### Point defects in crystals that contain nitrogen: maximum shift of a host atom and outward shift of the neighbours

Calculated maximum shift of a host atom and outward shift of the neighbours are tabulated for 9 point defects in crystals that contain nitrogen. Calculations were done with PET-OMat-S+D3(BJ) in UPET.

\begin{tabular}{lrrrr}
\hline
crystal & crystal structure & defect & max. shift of a host atom (Å) & mean outward shift of neighbours (Å) \\
\hline
Y2Sc3N5 & C2/m & N vacancy (next to 2 Sc and 4 Y), cell of 29 atoms & 0.12 & 0.070 \\
Si2GeN4 & Pm & N vacancy (site 3 of 8), cell of 27 atoms & 0.12 & -0.060 \\
Si9Ge3N16 & P1 & N vacancy (site 5 of 16), cell of 27 atoms & 0.14 & -0.050 \\
GaInN2 & P3m1 & N vacancy (next to 1 Ga and 3 In), cell of 35 atoms & 0.17 & -0.080 \\
YSc3InN5 & Cm & N vacancy (next to 2 In and 4 Sc), cell of 29 atoms & 0.22 & 0.026 \\
Ga2PN & P3m1 & N vacancy (site 1 of 3), cell of 35 atoms & 0.22 & 0.033 \\
AlGa2N3 & P3m1 & Al vacancy (site 2 of 2), cell of 35 atoms & 0.30 & 0.259 \\
Sr6GaN5 & P6\_3/mcm & Sr vacancy, cell of 23 atoms & 0.37 & 0.208 \\
Al2Ga4P3N3 & P3m1 & P-on-Ga antisite (site 2 of 4), cell of 36 atoms & 0.68 & 0.140 \\
\hline
\end{tabular}

Of all entries, the Al vacancy in AlGa2N3 has the largest outward shift of the neighbours (0.259 Å) and the N vacancy in GaInN2 the smallest (-0.080 Å). A larger maximum shift of a host atom mostly goes with a larger outward shift of the neighbours here.

The trend is not followed by the N vacancy in GaInN2 and the N vacancy in Y2Sc3N5. The maximum shift of a host atom of the N vacancy in GaInN2 is larger (0.17 Å, against 0.12 Å for the N vacancy in Y2Sc3N5), while the outward shift of the neighbours of the N vacancy in GaInN2, at -0.080 Å, is smaller than the 0.070 Å of the N vacancy in Y2Sc3N5. The tendency is also broken by the P-on-Ga antisite in Al2Ga4P3N3 and the Al vacancy in AlGa2N3. The maximum shift of a host atom of the P-on-Ga antisite in Al2Ga4P3N3 is larger than that of the Al vacancy in AlGa2N3 (0.68 Å compared with 0.30 Å), yet the P-on-Ga antisite in Al2Ga4P3N3 shows a smaller outward shift of the neighbours (0.140 Å compared with 0.259 Å).